**Results for crystals of space group P4mm that contain copper: mean nearest-neighbour distance, elastic constant C44 and elastic constant C12**

Calculations with EAM, carried out in LAMMPS, provide the mean nearest-neighbour distance, elastic constant C44 and elastic constant C12 of the 12 crystals of space group P4mm that contain copper listed below.

```
crystal       mean nearest-neighbour distance (Å)  C44 (GPa)  C12 (GPa)
ZrTiCu2                                    2.6910      75.58         45
CoNiCu2                                    2.5021      92.96         53
Co2NiCu4Pt                                 2.5188      86.74         67
Co3Ni4Cu                                   2.4932     110.00         73
Co2CuAg                                    2.5401      67.36         76
Co2Cu4PdPt                                 2.5474      76.91         76
CoCuAg2                                    2.6187      63.31         77
CoNiCuPt                                   2.5213      93.24        107
Cu3Ag3Au2                                  2.6944      57.49        108
TiCoNiCu                                   2.5316      84.90        135
Co3Ni3Cu2                                  2.5089     108.90        142
Fe2Co3Cu2Pt7                               2.6085      90.26        149
```

A tendency is apparent: where the mean nearest-neighbour distance is larger, the elastic constant C44 is usually lower. The tendency is not followed by Fe2Co3Cu2Pt7 and Co2CuAg. Here Fe2Co3Cu2Pt7 has the larger mean nearest-neighbour distance, 2.6085 Å compared with 2.5401 Å, while its elastic constant C44 of 90.26 GPa is higher than the value of 67.36 GPa for Co2CuAg. The mean nearest-neighbour distance ranges from 2.4932 Å for Co3Ni4Cu to 2.6944 Å for Cu3Ag3Au2.